The table below gives the density of states near the Fermi level, volume per atom and formation energy of 13 crystals that contain niobium, as calculated with PBEsol in the unnamed code.

```
crystal	structure	DOS within 0.2 eV of the Fermi level (states/eV per atom)	volume per atom (Å³)	formation energy (eV/atom)
TaNb3	Fm-3m	1.4	17.6	0.00
Nb3In	Pm-3n	1.6	18.2	-0.01
Nb2Si2C3	I4/mmm	0.5	11.2	0.35
HfNb3N4	I4/mmm	0.5	10.7	-1.34
Nb2Mo2CN3	P3m1	0.3	10.3	-0.78
Ta2NbP3	P-3m1	0.7	15.8	-0.57
Ti3NbAl2N2	P3m1	0.5	13.1	-1.18
TaNbSi2	P-6m2	0.8	20.4	0.20
NbGe3	I4/mmm	0.8	16.8	0.06
NbNiSi2Ge2	C2	0.6	14.5	-0.10
ZrNbRuC	P-6m2	0.6	14.3	-0.43
ZrTi2NbN4	R3m	0.4	10.2	-1.72
NbPb2SbO6	Pmm2	0.2	16.3	-1.53
```

Taken as a whole, the table shows a higher formation energy for crystals whose density of states near the Fermi level is higher. The tendency does not hold for Nb3In and Nb2Si2C3. With a density of states near the Fermi level of 1.6 states/eV per atom, Nb3In lies above Nb2Si2C3 at 0.5 states/eV per atom, yet the formation energy of Nb3In is lower, with -0.01 eV/atom against 0.35 eV/atom. The formation energy ranges from -1.72 eV/atom for ZrTi2NbN4 to 0.35 eV/atom for Nb2Si2C3.